**Table of maximum gap near the Fermi level, change in volume per atom and distance to the site's neighbours for point defects in crystals that contain iodine**

The table below lists the maximum gap near the Fermi level, change in volume per atom and distance to the site's neighbours of 9 point defects in crystals that contain iodine, which I calculated with PBEsol in GPAW.

```
crystal    crystal structure                                                                defect  max. gap near the Fermi level (eV)  change in volume (%)  mean distance to neighbours (Å)
BaNa4S2I2             P4/mmm                                                                25% Te                                 2.1                −0.835                           3.6195
CsGeI2Br                Pmm2                                                              12.5% Se                                 0.5                −3.124                           2.5179
CsRbIBr               P4/mmm                                            Cl-doped, cell of 32 atoms                                 3.9                −0.486                           3.5725
Cs2IBr                I4/mmm    S-doped, −0.8% biaxial strain in the (001) plane, cell of 32 atoms                                 3.4                 0.155                           3.7735
Zn2PI                    R3m                                             S-doped, cell of 28 atoms                                 1.0                −0.530                           2.3714
LiCu3I4                P-43m                                            Se-doped, cell of 32 atoms                                 1.6                −1.756                           2.3438
BaI2                   P-62m                                            Br-doped, cell of 27 atoms                                 2.8                −1.168                           3.2942
NaI                rock salt                                            Se-doped, cell of 32 atoms                                 3.2                −1.307                           3.0585
KI                      Immm  Se-doped, −2.25% biaxial strain in the (110) plane, cell of 32 atoms                                 3.2                −0.092                           3.3986
```

Change in volume per atom and distance to the site's neighbours broadly move together. Most crystals with a larger change in volume per atom also have a larger distance to the site's neighbours. One exception is S-doped Zn2PI: its change in volume per atom is larger than that of Br-doped BaI2 (−0.530 % against −1.168 %), yet its distance to the site's neighbours is smaller (2.3714 Å against 3.2942 Å). The same happens with Se-doped KI and BaNa4S2I2 with 25% Te. Although Se-doped KI has the larger change in volume per atom (−0.092 % versus −0.835 %), its distance to the site's neighbours is smaller: 3.3986 Å against 3.6195 Å for BaNa4S2I2 with 25% Te. S-doped Cs2IBr has the largest change in volume per atom in the table, at 0.155 %, and CsGeI2Br with 12.5% Se the smallest change in volume per atom, at −3.124 %.